Results for crystals of space group Cm: band gaps

The following 12 crystals of space group Cm were calculated with LDA. The program was CP2K. The table shows their band gaps. The crystal structures had been relaxed beforehand with PBEsol. The mean atomic mass is not a result of the calculations. It follows directly from the formula.

| crystal | band gap (eV) | mean atomic mass (u) |
|---|---|---|
| Cs4Cr2S5 | 0.4 | 72.4 |
| Zn3SnO4 | 0.8 | 47.4 |
| YSc2In3N6 | 1.3 | 50.6 |
| Al2SiGeO7 | 3.6 | 24.2 |
| Al5In2Sb3AsP3 | 0.5 | 64.1 |
| In2SiGeO7 | 2.3 | 40.2 |
| Si5Ge7 | 0.5 | 54.1 |
| Ga2SiGeO7 | 2.6 | 32.0 |
| FeCo | 0.0 | 57.4 |
| Si3Ge3Sn2 | 0.0 | 67.4 |
| La2Ga11In | 0.0 | 82.8 |
| YInN2 | 1.2 | 57.9 |

- Crystals with a higher mean atomic mass tend to have a smaller band gap. The rule is not strict.
- Cs4Cr2S5 is an exception. Its mean atomic mass is higher than that of FeCo (72.4 u against 57.4 u). Yet its band gap, 0.4 eV, is larger than that of FeCo, 0.0 eV.
- The series Al2SiGeO7 3.6 eV, Ga2SiGeO7 2.6 eV, In2SiGeO7 2.3 eV follows one group downwards. At each step the band gap becomes smaller.
- On average, the band gap is 2.3 eV for the 4 crystals that contain oxygen, and 0.5 eV for the rest.